The following table contains the longitudinal speed of sound and c-axis thermal expansion coefficient at 300 K of 11 crystals of space group P-6m2. None of the values are measured. They were obtained from calculations with PBEsol in VASP.

```
crystal  longitudinal speed of sound (km/s)  c-axis thermal expansion coefficient at 300 K (×10⁻⁶/K)
NbVN2                                  9.38                                                     3.74
TiMoN2                                 9.27                                                     3.74
ZrMoC2                                 7.91                                                     4.80
Ta2MoN3                                6.94                                                     6.71
NiRu2Mo                                6.31                                                     8.66
SiGe                                   6.30                                                     4.24
NiRh3                                  5.92                                                    10.14
Al3Ni                                  5.86                                                    10.22
Al2CuPt                                4.87                                                     4.07
BaScGeH                                4.27                                                    32.28
BaLiAs                                 3.89                                                    18.45
```

Among the crystals in the table, NbVN2 has the highest longitudinal speed of sound, at 9.38 km/s, and BaLiAs the lowest, at 3.89 km/s. Crystals with a larger c-axis thermal expansion coefficient at 300 K tend to have a lower longitudinal speed of sound, although the relation is not strict. Not every pair follows this rule. With 8.66 ×10⁻⁶/K against 4.07 ×10⁻⁶/K, NiRu2Mo has a larger c-axis thermal expansion coefficient at 300 K than Al2CuPt, but its longitudinal speed of sound is higher: 6.31 km/s compared with 4.87 km/s. Likewise, Ta2MoN3 has a larger c-axis thermal expansion coefficient at 300 K than SiGe (6.71 ×10⁻⁶/K and 4.24 ×10⁻⁶/K, respectively), and yet its longitudinal speed of sound is higher, with 6.94 km/s compared with 6.30 km/s. Of the crystals listed, 3 contain nitrogen. Their mean longitudinal speed of sound is 8.53 km/s, while the mean for all others is 5.67 km/s.